## Point defects in crystals that contain zinc, calculated change in volume per atom and maximum gap near the Fermi level

GPAW calculations with PBE gave the change in volume per atom and maximum gap near the Fermi level of the 13 point defects in crystals that contain zinc tabulated below.

| crystal | crystal structure | defect | change in volume (%) | max. gap near the Fermi level (eV) |
|---|---|---|---|---|
| ZnGeO3 | R-3 | Si-doped, cell of 40 atoms | -1.11 | 2.3 |
| ZnS | zinc blende | 12.5% P | 0.22 | 1.7 |
| MgZn2CdS4 | R3m | Al-doped, cell of 32 atoms | 1.28 | 1.6 |
| MgZn2SeS2 | P3m1 | I-doped, +1.5% biaxial strain in the (0001) plane, cell of 24 atoms | 2.39 | 1.6 |
| MgZnO2 | P4/mmm | Bi-doped, +3% biaxial strain in the (001) plane, cell of 32 atoms | 4.38 | 1.1 |
| ZnTe | I-4m2 | 12.5% I, −1.2% biaxial strain in the (001) plane | 2.96 | 1.0 |
| ZnCdSeS | Pmm2 | 25% Al, +2% biaxial strain in the (010) plane | 1.00 | 0.8 |
| Mg3Zn3SeS5 | P3m1 | 20% P | 0.90 | 0.8 |
| ZnSe | I-4m2 | 12.5% In, −1% biaxial strain in the (001) plane | 4.12 | 0.7 |
| ZnCdTe2 | P3m1 | 11.1% Mn, +2% biaxial strain in the (0001) plane | 0.00 | 0.6 |
| ZnCdHgS3 | P3m1 | 16.7% Ag | -0.73 | 0.4 |
| Zn2CdSe3 | P3m1 | 25% Al | 2.83 | 0.3 |
| ZnHgSeS | R3m | 14.3% Cl | 2.44 | 0.2 |

Across these crystals, maximum gap near the Fermi level and change in volume per atom vary without a clear connection. Si-doped ZnGeO3 has the largest maximum gap near the Fermi level in the table (2.3 eV), ZnHgSeS with 14.3% Cl the smallest maximum gap near the Fermi level (0.2 eV).